# Point defects in crystals that contain aluminium: calculated change in volume per atom and density of states near the Fermi level

In the following table you will find 9 point defects in crystals that contain aluminium together with their change in volume per atom and density of states near the Fermi level. All of these numbers were calculated with PBE in GPAW 26.7.0.

| crystal | crystal structure | defect | change in volume (%) | DOS within 0.4 eV of the Fermi level (states/eV per atom) |
|---|---|---|---|---|
| Hf2Al3Cu | R-3m | Pb-doped, cell of 24 atoms | 2.5 | 0.633 |
| Ti4Al11Ni | P4mm | 9.09% Si | -1.5 | 0.492 |
| HfAl2 | cubic Laves | 3.12% Au | 0.1 | 0.376 |
| Zn2Al5 | C2/m | 10% Ge | 1.2 | 0.370 |
| Al3Ag | P4/mmm | 16.7% Si, −1% biaxial strain in the (001) plane | 0.2 | 0.361 |
| ZrTaAlC | P-6m2 | 25% Hf | -0.4 | 0.340 |
| AlCo2Si2 | P-3m1 | Ga-doped, cell of 30 atoms | 0.3 | 0.338 |
| AlCu3 | Pmmn | 25% Zn | -0.2 | 0.317 |
| Al10WMo | P312 | 10% Pb | 7.0 | 0.266 |

The change in volume per atom and the density of states near the Fermi level do not appear to be related in any clear way here.